### Computed maximum zone-centre phonon frequency without LO shift, minimum optical phonon frequency and volume per atom for a set of crystals that contain tantalum

This table lists 8 crystals that contain tantalum together with their maximum zone-centre phonon frequency without LO shift, minimum optical phonon frequency and volume per atom, each computed with PBEsol as implemented in the unnamed plane-wave code.

```
crystal    structure  max. phonon at Γ, no LO shift (cm⁻¹)  min. optical phonon at Γ (cm⁻¹)  volume per atom (Å³)
Ta2HgMo      Heusler                                 188.4                           116.75                  17.4
TiTaGe2         Amm2                                 313.8                            97.49                  16.1
Ta3WMo2       P4/mmm                                 231.9                            70.53                  16.4
TaRu2Ge       P4/mmm                                 211.8                            98.23                  14.5
TaAs2         P6_222                                 207.9                            70.91                  16.4
HfTa2SiC4       P3m1                                 699.4                            61.81                  13.3
TaNbO5            Pm                                 829.0                          -164.40                  13.8
MgTaPt2       P4/mmm                                 293.0                            90.53                  15.7
```

A higher maximum zone-centre phonon frequency without LO shift is, for the most part, accompanied by a lower minimum optical phonon frequency. One exception is TiTaGe2 relative to Ta3WMo2. The maximum zone-centre phonon frequency without LO shift is 313.8 cm⁻¹ for TiTaGe2 and 231.9 cm⁻¹ for Ta3WMo2, but the minimum optical phonon frequency of TiTaGe2, 97.49 cm⁻¹, is higher than the 70.53 cm⁻¹ of Ta3WMo2. The minimum optical phonon frequency is highest for Ta2HgMo, at 116.75 cm⁻¹, and lowest for TaNbO5, at -164.40 cm⁻¹.

Where a phonon frequency in the table is negative, it is to be read as imaginary. An imaginary frequency implies that this form of the structure is not stable.